Each of the 9 crystals of space group Cmmm in the table was calculated with SevenNet-l3i5 in SevenNet 0.13.0, and the table gives the resulting formation energy and density.

```
crystal     formation energy (eV/atom)  density (g/cm³)
BaCaZr2O6                       -3.165              5.2
TaSbO4                          -2.048              7.3
TaAsO4                          -1.926              7.1
NbRuO4                          -1.757              6.2
MnAl4NiIr2                      -0.718              9.4
Mn2AlB2                         -0.511              5.8
SnPb3S4                         -0.508              6.8
Co3PtSi8                        -0.490              6.1
TiNb                             0.008              6.6
```

In density, the table spans from BaCaZr2O6, at 5.2 g/cm³, up to MnAl4NiIr2, at 9.4 g/cm³. Within this set, there is no evident tendency linking formation energy with density.